For 16 point defects in crystals that contain oxygen, the table gives the distance to the site's neighbours, gap between filled and empty levels and change in volume per atom as calculated with SG4 using VASP.

| crystal | crystal structure | defect | mean distance to neighbours (Å) | gap between filled and empty levels (eV) | change in volume (%) |
|---|---|---|---|---|---|
| BaTiO3 | Amm2 | Y-doped, cell of 40 atoms | 2.73 | 0.00 | −2.0 |
| ZnSnO3 | R3c | Ge-doped, cell of 40 atoms | 1.95 | 1.22 | −1.9 |
| Ca3SnO | Pm-3m | Ge-doped, cell of 40 atoms | 3.35 | 0.00 | −0.8 |
| ZrGeO4 | I4_1/a | Hf-doped, cell of 24 atoms | 2.18 | 4.00 | −0.5 |
| ZnO | zinc blende | 6.25% H | 2.00 | 0.00 | 0.2 |
| LiNbO3 | R3c | H-doped, cell of 70 atoms | 2.34 | 3.35 | 0.2 |
| Sr3SiO | Imma | Sn-doped, cell of 40 atoms | 3.59 | 0.07 | 0.8 |
| Sc2Si2O7 | C2/m | Lu-doped, cell of 33 atoms | 2.23 | 4.48 | 1.3 |
| Y2CN2O2 | P6_3/mmc | Si-doped, cell of 42 atoms | 1.58 | 1.99 | 1.8 |
| ZrO2 | P2_1/c | Ce-doped, cell of 24 atoms | 2.26 | 2.09 | 2.8 |
| Ca2SiO4 | I4/mmm | Ga-doped, cell of 35 atoms | 1.93 | 0.00 | 3.1 |
| Ta2O5 | Cmmm | 25% Bi | 2.08 | 0.91 | 4.0 |
| Ba2In2O5 | Ima2 | Se-doped, cell of 36 atoms | 2.52 | 0.84 | 4.2 |
| SrO | rock salt | Se-doped, cell of 32 atoms | 2.81 | 2.89 | 4.9 |
| MgAl2O4 | Cmcm | 6.25% S | 2.21 | 3.84 | 7.1 |
| SrSiO3 | cubic perovskite | Bi-doped, cell of 40 atoms | 2.28 | 0.00 | 16.5 |

Sorting the table by distance to the site's neighbours leaves the gap between filled and empty levels without a clear pattern.